# Mean nearest-neighbour distance and density of crystals that contain silicon

For 11 crystals that contain silicon, the table reports the mean nearest-neighbour distance and density. These are calculated values: VASP was used with PBEsol throughout. Please keep in mind that the mean atomic mass follows from the formula alone and did not come out of the calculations.

| crystal | structure | mean nearest-neighbour distance (Å) | density (g/cm³) | mean atomic mass (u) |
|---|---|---|---|---|
| Hf3Ni2Si3 | Cmcm | 2.433 | 10.300 | 92 |
| TaMnSi2Pb2 | C2/m | 2.697 | 10.174 | 118 |
| W2Mo2Si7Ge | Pm | 2.590 | 8.479 | 69 |
| CoNi2Si | Heusler | 2.388 | 8.097 | 51 |
| Ti2TaNi2Si3 | Pm | 2.390 | 7.236 | 60 |
| VRuSi | half-Heusler | 2.450 | 6.600 | 60 |
| Cu2HgSiTe4 | I-42m | 2.580 | 6.567 | 108 |
| Ti2VSi | P4/mmm | 2.658 | 5.105 | 44 |
| Ti2SiCN2 | P3m1 | 2.020 | 5.031 | 27 |
| TiSi3O8 | Immm | 1.789 | 4.230 | 22 |
| Si9Ge | I-4m2 | 2.359 | 2.662 | 33 |

In most cases, a crystal whose mean atomic mass is higher also has a density that is higher, although there are exceptions. Compare Cu2HgSiTe4 with CoNi2Si. Although Cu2HgSiTe4 has the higher mean atomic mass (108 u, against 51 u for CoNi2Si), its density of 6.567 g/cm³ is lower than the 8.097 g/cm³ of CoNi2Si. Cu2HgSiTe4 is less dense than CoNi2Si even though its atoms are heavier. The reason is that they take up more room, with a volume per atom of 27.376 Å³ against 10.480 Å³.